# Table of maximum atomic spin moment, maximum gap near the Fermi level and outward shift of the neighbours for point defects in crystals that contain oxygen

r2SCAN+D3(BJ) calculations in VASP supply the maximum atomic spin moment, maximum gap near the Fermi level and outward shift of the neighbours for the 6 point defects in crystals that contain oxygen of this table.

```
crystal   crystal structure                                     defect  max. spin moment of an atom (μB)  max. gap near the Fermi level (eV)  mean outward shift of neighbours (Å)
ZrO2              CdI2 type               Zr vacancy, cell of 26 atoms                             0.411                               3.290                                 0.397
ZnCdH4O4               P2/m  H vacancy (site 2 of 2), cell of 29 atoms                             0.422                               2.315                                 0.058
AgNO2                  Imm2                N vacancy, cell of 31 atoms                             0.428                               0.569                                -0.579
Mg2H2O3               P-3m1                H vacancy, cell of 27 atoms                             0.628                               4.244                                 0.083
As3H5O10                P-1  H vacancy (site 1 of 3), cell of 35 atoms                             0.687                               2.988                                 0.075
CdH2O2                P-3m1                H vacancy, cell of 29 atoms                             0.697                               1.374                                -0.022
```

At 4.244 eV, the maximum gap near the Fermi level of the H vacancy in Mg2H2O3 is the largest in the table. That of the N vacancy in AgNO2, at 0.569 eV, is the smallest. A larger outward shift of the neighbours mostly goes with a larger maximum gap near the Fermi level. The Zr vacancy in ZrO2 runs against this: its outward shift of the neighbours is larger than that of the H vacancy in Mg2H2O3 (0.397 Å against 0.083 Å), yet its maximum gap near the Fermi level is smaller (3.290 eV against 4.244 eV).